Here are band gap, density and mean nearest-neighbour distance for 8 crystals with the cubic perovskite structure. Every value was calculated with TM, using VASP 6.6.1.

| crystal | band gap (eV) | density (g/cm³) | mean nearest-neighbour distance (Å) |
|---|---|---|---|
| BaPbO3 | 0.00 | 8.15 | 2.3323 |
| SmAuO3 | 0.00 | 9.67 | 2.2085 |
| SrRuO3 | 0.00 | 6.35 | 2.1412 |
| BaTiS3 | 0.00 | 4.24 | 2.5954 |
| BaTiSe3 | 0.00 | 5.53 | 2.7199 |
| HfGeO3 | 1.45 | 7.38 | 2.2024 |
| BaTiO3 | 1.90 | 6.05 | 2.1656 |
| GeSiO3 | 2.40 | 5.39 | 1.9372 |

Crystals with a larger mean nearest-neighbour distance mostly have a smaller band gap, though not in every case. Compare HfGeO3 with SrRuO3: HfGeO3 has the larger mean nearest-neighbour distance, 2.2024 Å against 2.1412 Å, while its band gap of 1.45 eV is larger than the 0.00 eV of SrRuO3.